# Computed values of elastic constant C13, mean nearest-neighbour distance and shear modulus for crystals of space group P6_3/mmc that contain arsenic

Calculated values of elastic constant C13, mean nearest-neighbour distance and shear modulus are given below for 12 crystals of space group P6_3/mmc that contain arsenic. All were obtained with PBEsol using VASP 6.6.1.

| crystal | C13 (GPa) | mean nearest-neighbour distance (Å) | shear modulus (GPa) |
|---|---|---|---|
| CeIrAs | 82.8 | 2.6701 | 24.03 |
| SrRhAs | 41.2 | 2.6998 | 31.14 |
| Li2CuAs | 12.0 | 2.4931 | 41.03 |
| Nb2BAs | 147.4 | 2.3672 | 132.10 |
| BaLiAs | 24.2 | 2.9082 | 29.05 |
| CaAuAs | 28.0 | 2.7563 | 33.43 |
| Rb3As | 4.4 | 3.4945 | 4.94 |
| CaAgAs | 28.2 | 2.7673 | 32.89 |
| K3As | 4.7 | 3.3421 | 6.88 |
| KHgAs | 9.1 | 2.9474 | 16.88 |
| ZrAs | 100.9 | 2.6804 | 70.25 |
| SrAl2As2 | 32.3 | 2.6475 | 38.59 |

The elastic constant C13 ranges from 4.4 GPa for Rb3As to 147.4 GPa for Nb2BAs. Crystals with a larger mean nearest-neighbour distance tend to have a lower elastic constant C13. Against this trend, the elastic constant C13 of SrRhAs (41.2 GPa) is higher than that of Li2CuAs (12.0 GPa), even though the mean nearest-neighbour distance of SrRhAs (2.6998 Å) is larger than that of Li2CuAs (2.4931 Å). For ZrAs relative to SrAl2As2, too, the tendency is not observed. With 2.6804 Å against 2.6475 Å, the mean nearest-neighbour distance of ZrAs is larger, whereas its elastic constant C13 of 100.9 GPa is higher than the value of 32.3 GPa found for SrAl2As2. The elastic constant C13 is 100.9 GPa for ZrAs and 32.3 GPa for SrAl2As2, a clear difference, even though the mean nearest-neighbour distance is almost the same (2.6804 Å and 2.6475 Å).